# Crystals of space group Amm2 that contain tin compared by formation energy, mean nearest-neighbour distance, density and net spin moment per atom

Below are 9 crystals of space group Amm2 that contain tin. The formation energy, mean nearest-neighbour distance, density and net spin moment per atom shown for them are PBEsol results from VASP.

| crystal | formation energy (eV/atom) | mean nearest-neighbour distance (Å) | density (g/cm³) | net moment per atom (μB) |
|---|---|---|---|---|
| SrVSi2Sn2 | 0.1594 | 2.7266 | 5.37 | 0.412 |
| InCuSn2O6 | -1.1075 | 2.0135 | 6.28 | 0.016 |
| ReSnO5 | -1.4489 | 1.8942 | 6.57 | 0.070 |
| V3Mn3Sn2 | -0.0044 | 2.4302 | 8.14 | 0.362 |
| Mn5FeSn2 | 0.0794 | 2.4819 | 8.96 | 1.215 |
| Co3Cu3Sn2 | 0.0395 | 2.5368 | 9.73 | 0.221 |
| Co3NiSn2 | 0.0467 | 2.5523 | 9.83 | 0.411 |
| Co5AuSn2 | 0.1094 | 2.5265 | 11.36 | 0.581 |
| Co3Au3Sn2 | 0.1620 | 2.5942 | 12.92 | 0.515 |

The net spin moment per atom and the formation energy tend to move together. A larger net spin moment per atom usually comes with a higher formation energy. There can be exceptions. Compare Mn5FeSn2 with SrVSi2Sn2. The net spin moment per atom is 1.215 μB for Mn5FeSn2 and 0.412 μB for SrVSi2Sn2. The formation energy is 0.0794 eV/atom for Mn5FeSn2 and 0.1594 eV/atom for SrVSi2Sn2. So here the trend breaks, since the formation energy of Mn5FeSn2 is lower. In the table, Mn5FeSn2 has the largest net spin moment per atom. That value is 1.215 μB. At the other end sits InCuSn2O6, with 0.016 μB.